A table of formation energy and transverse speed of sound for crystals that contain ruthenium

This table collects calculated values for 9 crystals that contain ruthenium. The properties shown are formation energy and transverse speed of sound, and every value comes from SevenNet-0 calculations in SevenNet.

```
crystal,formation energy (eV/atom),transverse speed of sound (km/s)
Sr2HfRuO6 (P4/mmm),-2.575,3.219
TiIr2RuO8 (Cmm2),-1.389,2.791
Ba2CeRuO6 (Fm-3m),-2.526,2.748
BaRuO3 (cubic perovskite),-1.757,2.743
Co4RuMo3 (C2),0.020,2.287
Ti2PdRuGe4 (Pm),-0.510,2.086
TiRu2MoSi2 (Pmc2_1),-0.690,2.009
Nb2CuRu (Cmmm),0.038,1.774
CoNi2RuSi8 (Cm),-0.424,1.607
```

As a rule, crystals with a higher formation energy have a lower transverse speed of sound, though the rule does not hold in every case. Co4RuMo3 does not follow this pattern. Its formation energy of 0.020 eV/atom is higher than the -0.690 eV/atom of TiRu2MoSi2, yet its transverse speed of sound, 2.287 km/s, is higher than that of TiRu2MoSi2 (2.009 km/s). Taking the mean transverse speed of sound over the 4 crystals that contain oxygen gives 2.875 km/s. For the remaining crystals, the mean is 1.953 km/s.